We take 16 crystals that contain gold and compare their density and mean nearest-neighbour distance, calculated with AM05 using VASP 6.6.1. The mean atomic mass column comes from the formula alone, not from the calculations.

```
crystal     structure  mean atomic mass (u)  density (g/cm³)  mean nearest-neighbour distance (Å)
Cs2CuAuO2        C2/m                 93.06             5.41                                 2.25
Cu5AuSn6        P-3m1                102.25             8.97                                 2.60
TiAu2MoO6      P4/mmm                 63.38             8.98                                 2.04
ScAuGe         P6_3mc                104.85             9.58                                 2.66
In2Au       CdI2 type                142.20            10.49                                 2.82
LiAu        CsCl type                101.95            11.63                                 2.66
CuAuSn         I4/mmm                126.41            11.87                                 2.67
CoAuSn         I4/mmm                124.87            12.45                                 2.64
Au2SnBi         P-6m2                180.41            12.54                                 2.82
Cu3Au          I4/mmm                 96.90            12.57                                 2.63
Ag3Au           P-6m2                130.15            12.95                                 2.85
AuPd3          I4/mmm                129.06            14.23                                 2.77
AlAu2          I4/mmm                140.31            14.52                                 2.72
CuAu           P4/mmm                130.26            15.27                                 2.69
Au3Sb            Pmm2                178.17            15.56                                 2.88
NiAu3      Cu3Au type                162.40            17.62                                 2.79
```

- The density spans from Cs2CuAuO2, at 5.41 g/cm³, to NiAu3, at 17.62 g/cm³.
- A higher mean atomic mass usually comes with a higher density here, with some exceptions.
- The trend fails for In2Au and Cu3Au. In2Au leads in mean atomic mass, 142.20 u to 96.90 u, and yet its density of 10.49 g/cm³ is lower than the 12.57 g/cm³ of Cu3Au.
- The volume per atom decides it here. For In2Au it is 22.504 Å³, for Cu3Au only 12.798 Å³. Since density is the mean atomic mass divided by that volume, In2Au ends up less dense even though its atoms are heavier.